# Table of ionisation energy, band gap and electron affinity for films with (110) faces

Ionisation energy, band gap and electron affinity of 8 films with (110) faces, from TPSS calculations in VASP. Geometries come from a relaxation with r2SCAN.

```
crystal       crystal structure    film  ionisation energy (eV)  band gap (eV)  electron affinity (eV)
ZnF2(110)                rutile   6.8 Å                    8.39          3.655                   4.732
Na2PtH6(110)              Fm-3m   7.7 Å                    6.40          4.081                   2.317
AlP(110)            zinc blende  17.4 Å                    5.75          1.268                   4.481
ZnSe(110)           zinc blende  12.0 Å                    5.70          1.932                   3.767
H4BrN(110)                P-43m   8.4 Å                    5.55          3.983                   1.572
Cd2TeSe(110)             Pmn2_1   8.0 Å                    5.44          1.169                   4.267
InN(110)            zinc blende   5.4 Å                    5.05          0.660                   4.391
InSb(110)           zinc blende  11.7 Å                    4.53          0.657                   3.869
```

Mostly, a crystal with a higher ionisation energy also has a larger band gap. AlP(110) and H4BrN(110) go against this. AlP(110) has the higher ionisation energy (5.75 eV against 5.55 eV) but a smaller band gap (1.268 eV against 3.983 eV). ZnF2(110) has the highest ionisation energy (8.39 eV), and InSb(110) has the lowest ionisation energy (4.53 eV).